We used UPET with PET-OMat-S to calculate the volume per atom, estimated Vickers hardness, Poisson's ratio and Debye temperature of 8 crystals that contain germanium, and the table summarizes what came out.

```
crystal   structure  volume per atom (Å³)  estimated Vickers hardness (GPa)  Poisson's ratio  elastic Debye temperature (K)
Si4GeC5         I-4                 10.80                                26            0.160                           1005
Si4GeC3       P-43m                 12.86                                17            0.206                            792
Si14GeC       P-4m2                 19.02                                 9            0.224                            600
Si9Ge           I-4                 20.70                                 9            0.216                            571
Si8Ge3Sn         P1                 22.23                                 8            0.222                            445
GeSn5C4        Imm2                 18.53                                 9            0.229                            385
SiGe8C         Imm2                 20.80                                 7            0.216                            376
Si4GeSn3         P2                 26.19                                 5            0.246                            316
```

Si4GeSn3 stands out with the highest Poisson's ratio, 0.246, whereas the lowest value, 0.160, is found for Si4GeC5. The Debye temperature tends to run against the Poisson's ratio, being lower for most crystals whose Poisson's ratio is higher. Si14GeC and SiGe8C go against this tendency: with a Poisson's ratio of 0.224, Si14GeC exceeds SiGe8C (0.216) in this respect, yet its Debye temperature, 600 K, is higher than that of SiGe8C, 376 K. Averaged over the 3 crystals that contain tin, the Poisson's ratio is 0.232, whereas the remaining crystals average 0.204.